# Crystals that contain iron: formation energy, mean nearest-neighbour distance and density

We look at 11 crystals that contain iron. Their formation energy, mean nearest-neighbour distance and density were calculated with PBEsol. The code was Quantum ESPRESSO 7.5. The mean atomic mass does not depend on the method. It follows from the formula.

| crystal | structure | formation energy (eV/atom) | mean atomic mass (u) | mean nearest-neighbour distance (Å) | density (g/cm³) |
|---|---|---|---|---|---|
| Sc2FeSO3 | P-6m2 | -2.2962 | 32.3 | 2.0789 | 3.76 |
| Mn3FeF8 | P2/m | -2.1725 | 31.1 | 2.0478 | 4.10 |
| FeCo2S4 | spinel | -0.5415 | 43.1 | 2.1208 | 5.25 |
| Ga3Fe | P4_2/mnm | -0.2712 | 66.3 | 2.3477 | 7.16 |
| Fe2PS5 | Imma | -0.1752 | 37.9 | 2.1533 | 3.71 |
| FeNi2Pt | Cmmm | -0.0880 | 92.1 | 2.5598 | 12.75 |
| MnFeNi9Pt | Amm2 | -0.0662 | 69.5 | 2.4569 | 10.44 |
| CdFeTeS | Pmmm | 0.0318 | 82.0 | 2.7032 | 6.59 |
| Fe2Co2Ni | R3m | 0.0468 | 57.6 | 2.4490 | 8.91 |
| FeCN2 | P-6m2 | 0.1383 | 24.0 | 1.4535 | 4.12 |
| FeRu | CsCl type | 0.2080 | 78.5 | 2.5271 | 10.49 |

The mean nearest-neighbour distance ranges from 1.4535 Å for FeCN2 to 2.7032 Å for CdFeTeS. Compare mean atomic mass and mean nearest-neighbour distance. In most cases, the crystal with the higher mean atomic mass also has the larger mean nearest-neighbour distance. FeCo2S4 and Fe2PS5 are one exception. The mean atomic mass of FeCo2S4 is higher (43.1 u against 37.9 u). But its mean nearest-neighbour distance is smaller (2.1208 Å against 2.1533 Å).